Below you will find 12 crystals that contain indium. Their densities of states near the Fermi level were calculated with TPSS, and VASP was the program used. One detail to keep in mind is that the crystal structures were relaxed with PBEsol before these calculations were made. Unlike the other columns, the mean atomic mass comes from the formula alone, not from the calculations.

```
crystal             mean atomic mass (u)  DOS within 0.2 eV of the Fermi level (states/eV per atom)
Cs2InCoF6 (Fm-3m)                     55                                                       0.89
InWAs3 (R-3c)                        105                                                       0.49
ScIn3 (Cu3Au type)                    97                                                       0.48
Y2InPdSn4 (P4/mmm)                   109                                                       0.47
MgIn2Si2 (P4mm)                       62                                                       0.32
Li4InAgPb2 (R-3m)                     83                                                       0.32
GaInSbN (Pmm2)                        80                                                       0.28
In2BiSb (P2_1/m)                     140                                                       0.27
ScInGeSe4 (I-4m2)                     78                                                       0.19
In2CO (R-3m)                          64                                                       0.18
GaInBiP (Pmm2)                       106                                                       0.10
GaIn2BSb4 (Pm)                       100                                                       0.06
```

Looking down the column, Cs2InCoF6 has the highest density of states near the Fermi level in the table (0.89 states/eV per atom), while GaIn2BSb4 has the lowest (0.06 states/eV per atom). A first guess might be that density of states near the Fermi level and mean atomic mass go together, but in this table they show no clear relation. If we average separately, the 3 crystals that contain gallium reach a mean density of states near the Fermi level of 0.15 states/eV per atom, and the rest reach 0.40 states/eV per atom.